Calculation record: substitution energy and distance to the site's neighbours of tin-doped crystals that contain tellurium

The table lists the calculated substitution energy and distance to the site's neighbours of 12 tin-doped crystals that contain tellurium. All values were obtained with PBE in VASP.

```
crystal,crystal structure,defect,substitution energy (eV),mean distance to neighbours (Å)
InPbTe2,R-3m,"Sn-doped, cell of 28 atoms",0.0,3.190
GeSb4Te4,P-3m1,"Sn-doped, cell of 36 atoms",-0.6,3.151
GaIn2Te3,P-3m1,"Sn-doped, cell of 24 atoms",0.0,3.135
BiSbTe3,–,"Sn-doped, sheet, cell of 20 atoms",0.3,3.122
NaBiTe2,R-3m,"Sn-doped, cell of 28 atoms",0.4,3.118
AlAgTe2,R3m,"Sn-doped, cell of 28 atoms",0.1,3.102
SrHfSb2Te2,P4mm,"Sn-doped, cell of 24 atoms",0.3,3.072
Ga3Te4,Fd-3m,"Sn-doped, cell of 28 atoms",0.1,3.066
InCuTe2,I-42d,"Sn-doped, cell of 32 atoms",0.8,2.967
Al2CdTe4,I-4,"Sn-doped, cell of 35 atoms",1.2,2.945
Ga7Te10,R32,"Sn-doped, cell of 34 atoms",1.0,2.898
B2TeS2,I4_1md,"Sn-doped, cell of 30 atoms",1.3,2.632
```

In most cases, a larger distance to the site's neighbours goes with a lower substitution energy. The tendency does not hold for Sn-doped NaBiTe2 compared with Sn-doped Ga3Te4. Although the distance to the site's neighbours of Sn-doped NaBiTe2 is larger, at 3.118 Å against 3.066 Å, its substitution energy of 0.4 eV is higher than the 0.1 eV of Sn-doped Ga3Te4. The mean substitution energy is 0.0 eV among the 3 crystals that contain antimony and 0.5 eV among the others. Of all entries, Sn-doped B2TeS2 has the highest substitution energy (1.3 eV) and Sn-doped GeSb4Te4 the lowest substitution energy (−0.6 eV).

The energies listed are for neutral defects, taking the pure elements as the source and sink of atoms.